Crystals that contain arsenic: volume per atom and minimum direct gap

For 14 crystals that contain arsenic, the volume per atom and minimum direct gap were calculated with revTPSS, using VASP 6.6.1, and the results are collected in the following table. The mean atomic mass is included for reference. It is derived from the formula, not from the calculations.

| crystal | volume per atom (Å³) | minimum direct gap (eV) | mean atomic mass (u) |
|---|---|---|---|
| Mg3As2 (P-3m1) | 21.26 | 1.15 | 44.6 |
| CaZn2As2 (P-3m1) | 20.48 | 0.61 | 64.1 |
| BeSnAs2 (R3m) | 22.35 | 0.30 | 69.4 |
| Al2Ga2InAs5 (Cm) | 23.91 | 0.96 | 68.3 |
| AlIn4SbAs5P (Cm) | 27.71 | 0.64 | 84.5 |
| GaIn2As2P (I-4m2) | 25.74 | 0.18 | 80.0 |
| Al3Sb2As (P3m1) | 27.26 | 0.62 | 66.6 |
| In2AsP (P3m1) | 27.20 | 0.22 | 83.9 |
| AlBAs2 (Pmn2_1) | 17.95 | 0.42 | 46.9 |
| B2SbAs (P-4m2) | 15.80 | 0.73 | 54.6 |
| Ga2AsP (P3m1) | 21.54 | 0.96 | 61.3 |
| Na3AsS4 (I-43m) | 21.94 | 1.71 | 34.0 |
| Al4SbAsP2 (Pmm2) | 23.15 | 0.70 | 45.8 |
| Sn3As4 (P-43m) | 27.52 | 0.76 | 93.7 |

- The volume per atom is largest for AlIn4SbAs5P, at 27.71 Å³, and smallest for B2SbAs, at 15.80 Å³.
- A tendency can be seen in the table: a higher mean atomic mass mostly comes with a larger volume per atom.
- An exception is CaZn2As2. Its mean atomic mass of 64.1 u exceeds the 45.8 u of Al4SbAsP2, but its volume per atom, 20.48 Å³, is smaller than that of Al4SbAsP2, 23.15 Å³.
- Of the crystals in the table, 4 contain indium. Their mean volume per atom is 26.14 Å³, and that of the others 21.93 Å³.